This table holds calculated surface energy and mean nearest-neighbour distance for 13 films that contain nitrogen. The calculations used PET-MAD-S 1.6 as implemented in UPET 0.3.1.

```
crystal,crystal structure,film,surface energy (J/m²),mean nearest-neighbour distance (Å)
CsReN2F2(001),C2/c,12.2 Å,0.11,1.988
HfN(001),rock salt,11.2 Å,1.44,2.213
HfTiCN(110),P4/mmm,4.4 Å,1.82,2.138
ZrVN2(10-10),R-3m,3.6 Å,2.09,1.985
AlN(10-10),wurtzite,16.2 Å,2.36,1.852
NbN(11-20),NiAs type,10.4 Å,2.63,2.153
Zr2Ti2NbN5(100),C2/m,4.5 Å,2.64,2.014
HfTi2N3(10-10),P-3m1,5.3 Å,2.92,1.964
Ti5NbN6(100),C2/m,13.5 Å,2.93,2.076
TiN(110),rock salt,8.9 Å,3.05,2.043
Hf4CN3(11-20),R-3m,8.0 Å,3.15,2.182
HfTiN2(010),C2/m,4.6 Å,3.17,2.114
Mg2TaN3(010),C2/m,13.9 Å,3.33,2.074
```

Sorting by the surface energy gives no recognizable order in the mean nearest-neighbour distance. CsReN2F2(001) sits at the bottom in surface energy with 0.11 J/m². Mg2TaN3(010) sits at the top with 3.33 J/m².